Formation energy and mean nearest-neighbour distance across crystals of three elements

The table below lists the formation energy and mean nearest-neighbour distance of 7 crystals of three elements, all calculated with MACE-MPA-0 in MACE 0.3.16.

```json
[
  {"crystal": "In5Sb2As3", "structure": "Cm", "formation energy (eV/atom)": -0.1821, "mean nearest-neighbour distance (Å)": 2.721},
  {"crystal": "Al2GaSb3", "structure": "Cc", "formation energy (eV/atom)": -0.1695, "mean nearest-neighbour distance (Å)": 2.684},
  {"crystal": "GeSe2O6", "structure": "P2_1/c", "formation energy (eV/atom)": -1.2145, "mean nearest-neighbour distance (Å)": 1.765},
  {"crystal": "Al2HgS4", "structure": "I-4", "formation energy (eV/atom)": -0.8292, "mean nearest-neighbour distance (Å)": 2.321},
  {"crystal": "Al6As2C3", "structure": "R-3m", "formation energy (eV/atom)": -0.0900, "mean nearest-neighbour distance (Å)": 2.110},
  {"crystal": "Si5GeC4", "structure": "R3m", "formation energy (eV/atom)": -0.0545, "mean nearest-neighbour distance (Å)": 1.951},
  {"crystal": "GeSe4C", "structure": "Cc", "formation energy (eV/atom)": 0.2711, "mean nearest-neighbour distance (Å)": 2.124}
]
```

Mean nearest-neighbour distance and formation energy don't seem to be connected in any obvious way here. The formation energy ranges from -1.2145 eV/atom for GeSe2O6 up to 0.2711 eV/atom for GeSe4C.